Using SevenNet with SevenNet-l3i5, we calculated the densities of 11 crystals that contain fluorine. The table summarizes the values. Unlike the other columns, the mean atomic mass comes from the formula alone, not from the calculations.

| crystal | structure | mean atomic mass (u) | density (g/cm³) |
|---|---|---|---|
| Na4H3F | P4/mmm | 14 | 1.701 |
| MnAl2FeF10 | C2/m | 25 | 3.368 |
| AlFeF5 | Immm | 25 | 3.439 |
| FeF3 | R-3c | 28 | 3.354 |
| BaMgBO3F | P-6 | 34 | 4.056 |
| BaSiF6 | R-3m | 35 | 4.211 |
| InF3 | Fm-3m | 43 | 7.414 |
| KNb4O5F | P4/mmm | 46 | 5.608 |
| CuAgF2 | P4/mmm | 52 | 6.114 |
| TaO2F | P4/mmm | 58 | 6.196 |
| GdOF | R-3m | 64 | 7.516 |

The density and the mean atomic mass mostly move in the same direction. A crystal with a higher density usually also has a higher mean atomic mass. Comparing InF3 with CuAgF2 shows an exception. The density of InF3 is higher (7.414 g/cm³ against 6.114 g/cm³), while its mean atomic mass is lower (43 u against 52 u). The lower density of CuAgF2 comes from the space its atoms occupy. Its volume per atom is 14.22 Å³, compared with 9.62 Å³ for InF3, and this outweighs the heavier atoms of CuAgF2, because density is mean atomic mass divided by volume per atom.